Results for crystals of space group P-3m1 that contain sulfur: elastic constant C33, elastic constant C13 and mean nearest-neighbour distance

This table holds calculated elastic constant C33, elastic constant C13 and mean nearest-neighbour distance for 7 crystals of space group P-3m1 that contain sulfur. The calculations used PET-OMAD-S and were run in UPET 0.3.1.

```
crystal   C33 (GPa)  C13 (GPa)  mean nearest-neighbour distance (Å)
GaIn2S3        55.4       41.5                                 2.72
Pb3Te2S        55.5       40.2                                 3.10
Sn3Te2S        60.4       41.2                                 3.01
Ge3SeS2        95.9       54.8                                 2.70
Nb2BiPS4      236.7       37.8                                 2.47
Ge3Te2S        75.6       46.4                                 2.83
La2SO2        149.8       58.1                                 2.52
```

Pb3Te2S and Nb2BiPS4 mark the two ends of the mean nearest-neighbour distance range. The value is 3.10 Å for Pb3Te2S and 2.47 Å for Nb2BiPS4. In most cases, the crystal with the larger mean nearest-neighbour distance has the lower elastic constant C33. The tendency does not hold for Sn3Te2S and GaIn2S3. Here Sn3Te2S has the larger mean nearest-neighbour distance, 3.01 Å against 2.72 Å, but a higher elastic constant C33, 60.4 GPa against 55.4 GPa. Down the group, with only one element changed, the mean nearest-neighbour distance rises steadily: Ge3Te2S 2.83 Å, Sn3Te2S 3.01 Å, Pb3Te2S 3.10 Å.